This table gives calculated volume per atom and density for 17 crystals that contain caesium. The method is PET-OMAD-S, and the calculations were done in UPET 0.3.1. The mean atomic mass is taken from the formula of each crystal. It is not a result of the calculations.

```
crystal	volume per atom (Å³)	density (g/cm³)	mean atomic mass (u)
CsZn4As3 (P4/mmm)	22.5	5.7	77.40
CsCdBr2Cl (P4/mmm)	31.4	4.7	88.12
Cs2Tl2BrCl5 (I4mm)	34.5	4.5	93.17
CsRbSnBr6 (F-43m)	34.2	4.4	90.72
CsTlCl3 (Fm-3m)	33.6	4.4	88.73
Cs3BrCl2 (P-3m1)	35.1	4.3	91.59
CsCu3S2 (P-3m1)	26.1	4.1	64.61
Cs2TlBiCl6 (Fm-3m)	36.1	4.1	89.19
CsBr2F (P4/mmm)	32.4	4.0	77.93
CsCaBr3 (cubic perovskite)	35.8	3.8	82.54
CsLiS (P4/nmm)	25.0	3.8	57.30
Cs2YAgCl6 (Fm-3m)	29.5	3.8	67.53
Cs2GeCl6 (Fm-3m)	29.6	3.4	61.24
CsN3 (P4/mmm)	21.9	3.3	43.73
CsKH2F4 (I422)	16.1	3.2	31.25
CsCSN (Pnma)	25.7	3.1	47.75
CsCl (P6_3/mmc)	50.4	2.8	84.18
```

At one end of the volume per atom column stands CsCl with 50.4 Å³. At the other end stands CsKH2F4 with 16.1 Å³. The volume per atom mostly follows the mean atomic mass. A higher mean atomic mass usually comes with a larger volume per atom. Not every crystal fits. Cs2Tl2BrCl5 has the higher mean atomic mass (93.17 u, against 84.18 u for CsCl) but the smaller volume per atom (34.5 Å³, against 50.4 Å³). CsZn4As3 and Cs2GeCl6 also go against the tendency. CsZn4As3 has the higher mean atomic mass (77.40 u against 61.24 u), yet its volume per atom is smaller than that of Cs2GeCl6: 22.5 Å³ against 29.6 Å³. The mean volume per atom is 35.0 Å³ for the 8 crystals that contain chlorine and 26.6 Å³ for all others. The mean atomic mass of CsCaBr3 is 82.54 u, close to the 84.18 u of CsCl. The volume per atom, however, is 35.8 Å³ for CsCaBr3 and 50.4 Å³ for CsCl.